Listed are 9 crystals of space group F-43m together with their density of states near the Fermi level and mean nearest-neighbour distance. The values were calculated in VASP with PBEsol.

\begin{tabular}{lrr}
\hline
crystal & DOS within 0.2 eV of the Fermi level (states/eV per atom) & mean nearest-neighbour distance (Å) \\
\hline
GdMgIr4 & 0.93 & 2.7689 \\
InCu4Sn & 0.23 & 2.6484 \\
Li2AlAg & 0.32 & 2.6964 \\
LaInPt4 & 0.47 & 2.8452 \\
Zn2HgPb & 0.41 & 3.0291 \\
KNaWCl6 & 1.00 & 2.5826 \\
ZrHfFe4 & 0.85 & 2.5746 \\
MgCu4Sn & 0.15 & 2.6003 \\
BaNbPt4 & 1.15 & 2.8447 \\
\hline
\end{tabular}

Comparing the mean nearest-neighbour distance with the density of states near the Fermi level across the table reveals no evident trend. With 1.15 states/eV per atom, BaNbPt4 shows the highest density of states near the Fermi level of the set, while MgCu4Sn, with 0.15 states/eV per atom, shows the lowest. Although the mean nearest-neighbour distance of LaInPt4 (2.8452 Å) is close to that of BaNbPt4 (2.8447 Å), their density of states near the Fermi level values, 0.47 states/eV per atom and 1.15 states/eV per atom, are distinctly different.